All values below come from r2SCAN calculations in VASP and give the distance to the site's neighbours and change in volume per atom of 19 point defects in crystals that contain yttrium.

\begin{tabular}{lrrrr}
\hline
crystal & crystal structure & defect & mean distance to neighbours (Å) & change in volume (\%) \\
\hline
Y2ScInN4 & R3m & Al-doped, cell of 32 atoms & 2.227 & -1.968 \\
YSc2AlN4 & Cm & C-doped, cell of 32 atoms & 2.270 & 0.756 \\
YB2 & P6/mmm & Sc-doped, cell of 24 atoms & 2.656 & -2.009 \\
Y2Ti2O7 & Fd-3m & Se-doped, cell of 44 atoms & 2.595 & 7.074 \\
YB6 & Pm-3m & Lu-doped, cell of 56 atoms & 3.007 & -0.072 \\
Ba2YCu3O7 & Pmmm & 14.3\% Cl & 2.375 & 17.804 \\
Y2TeO2 & I4/mmm & 25\% Pb & 2.410 & 8.142 \\
YTaO4 & C2/c & Mg-doped, cell of 24 atoms & 2.357 & -1.778 \\
YAlNi & P-62m & Li-doped, cell of 27 atoms & 2.913 & 1.726 \\
YScN2 & C2/m & 8.33\% C & 2.389 & 1.034 \\
Y2O3 & P-3m1 & 16.7\% N & 2.582 & 1.588 \\
YAlN2 & R-3m & Hg-doped, cell of 28 atoms & 2.408 & -0.612 \\
YSc2N3 & C2/c & 16.7\% C & 2.367 & 1.981 \\
YBe2BrN2 & P-6m2 & Te-doped, cell of 24 atoms & 2.403 & 0.420 \\
YAlAsP & Pmm2 & 10\% Si & 2.348 & -0.845 \\
LaYTa2O8 & C2 & Zr-doped, cell of 24 atoms & 2.024 & 0.865 \\
YAl2N3 & P2\_1/m & O-doped, cell of 24 atoms & 2.276 & -1.187 \\
SrYPb6 & Fm-3m & Ag-doped, cell of 32 atoms & 3.412 & -1.286 \\
YRh2Si2 & I4/mmm & Au-doped, cell of 25 atoms & 2.507 & 0.875 \\
\hline
\end{tabular}

At the top in distance to the site's neighbours stands Ag-doped SrYPb6 with 3.412 Å, at the bottom Zr-doped LaYTa2O8 with 2.024 Å. The distance to the site's neighbours and the change in volume per atom show no clear relation here. The change in volume per atom of Ba2YCu3O7 with 14.3% Cl, 17.804 %, differs clearly from that of Y2TeO2 with 25% Pb, 8.142 %, although their distances to the site's neighbours are close (2.375 Å and 2.410 Å).